# A table of elastic constant C33, elastic constant C13 and Young's modulus for crystals that contain nitrogen

For 12 crystals that contain nitrogen, the elastic constant C33, elastic constant C13 and Young's modulus were computed with PET-OMat-S. The program used was UPET 0.3.1. The table summarises the results.

| crystal | C33 (GPa) | C13 (GPa) | Young's modulus (GPa) |
|---|---|---|---|
| Sc3In2N5 (R-3m) | 332.6 | 89 | 260 |
| AlGaBN3 (P3m1) | 530.2 | 98 | 227 |
| Y3Al2GaN6 (P3m1) | 192.3 | 104 | 102 |
| Hf2VN3 (I4/mmm) | 475.2 | 109 | 331 |
| Ta4Cr3WN8 (P-6m2) | 663.0 | 111 | 410 |
| ZrHfCrN3 (I4mm) | 399.9 | 135 | 325 |
| Nb3V2N5 (I4/mmm) | 517.6 | 145 | 331 |
| TaVN (P3m1) | 393.9 | 164 | 251 |
| HfTi2N3 (P-3m1) | 423.1 | 175 | 370 |
| ZrMoN2 (P312) | 589.6 | 187 | 341 |
| TiTaN2 (P-3m1) | 549.0 | 218 | 378 |
| TaW2N3 (P-6m2) | 562.3 | 241 | 387 |

The Young's modulus ranges from 102 GPa for Y3Al2GaN6 to 410 GPa for Ta4Cr3WN8. Broadly speaking, the elastic constant C33 increases with the Young's modulus in this set, so that a higher Young's modulus generally means a higher elastic constant C33. The tendency does not hold for every pair. Compare ZrHfCrN3 and AlGaBN3: ZrHfCrN3 has the higher Young's modulus (325 GPa against 227 GPa), while its elastic constant C33 is lower (399.9 GPa against 530.2 GPa).